**Results for point defects in crystals that contain oxygen: distance to the site's neighbours and change in volume per atom**

Each of the 12 point defects in crystals that contain oxygen in the table was calculated with r2SCAN+rVV10 in the unnamed code, and the columns give the resulting distance to the site's neighbours and change in volume per atom.

```
crystal,crystal structure,defect,mean distance to neighbours (Å),change in volume (%)
Ta2O5,Pmmn,12.5% Al,1.90,-2.1
Ba3HfTi2O9,Pmm2,"Sr-doped, cell of 30 atoms",2.85,-1.3
MoO3,Pnma,12.5% V,1.80,-0.8
La2O3,P-3m1,"Ti-doped, cell of 45 atoms",2.55,-0.5
Ti2O,CdI2 type,"Mn-doped, cell of 27 atoms",2.31,-0.1
CrO3,Ama2,"F-doped, cell of 32 atoms",1.87,0.1
SrCuO2,P4/mmm,"Fe-doped, cell of 32 atoms",1.88,0.4
InCuO2,P6_3/mmc,"12.5% Sn, −3.6% biaxial strain in the (0001) plane",2.09,0.5
BaNiO2,Cmcm,25% Al,1.85,0.7
AlPO4,I-4,"Si-doped, cell of 30 atoms",1.62,0.8
MnNiHO3,Cmc2_1,"Au-doped, cell of 24 atoms",2.15,2.8
ScAlGaInO6,R3,"Cd-doped, cell of 40 atoms",2.20,3.2
```

The distance to the site's neighbours ranges from 1.62 Å for Si-doped AlPO4 to 2.85 Å for Sr-doped Ba3HfTi2O9. In this table, change in volume per atom and distance to the site's neighbours show no clear relation.